The table below lists the effective hole mass and mean nearest-neighbour distance of 9 crystals that contain lutetium, all calculated with PBEsol in CP2K 2026.2.

| crystal | hole mass (mₑ) | mean nearest-neighbour distance (Å) |
|---|---|---|
| LuScS3 (R-3c) | 0.33 | 2.46 |
| CsLuSe2 (R-3m) | 0.36 | 3.01 |
| Lu4ZrSe4O4 (C2/m) | 0.39 | 2.34 |
| CsLuS2 (R-3m) | 0.47 | 2.87 |
| LaLuO3 (P3m1) | 1.09 | 2.27 |
| Lu2YScO6 (R3) | 1.24 | 2.14 |
| Lu2Ge2O5 (P-3m1) | 1.54 | 2.26 |
| LuAlO3 (R32) | 1.68 | 2.00 |
| LuTaO4 (Cmc2_1) | 1.84 | 1.98 |

Among the crystals listed, LuTaO4 has the largest effective hole mass, at 1.84 mₑ, while LuScS3 has the smallest, at 0.33 mₑ. Taken as a whole, the entries with a larger mean nearest-neighbour distance show a smaller effective hole mass in most cases. A case that does not fit is the comparison of CsLuSe2 (mean nearest-neighbour distance 3.01 Å, effective hole mass 0.36 mₑ) with LuScS3 (mean nearest-neighbour distance 2.46 Å, effective hole mass 0.33 mₑ), where the larger mean nearest-neighbour distance is accompanied by a larger effective hole mass.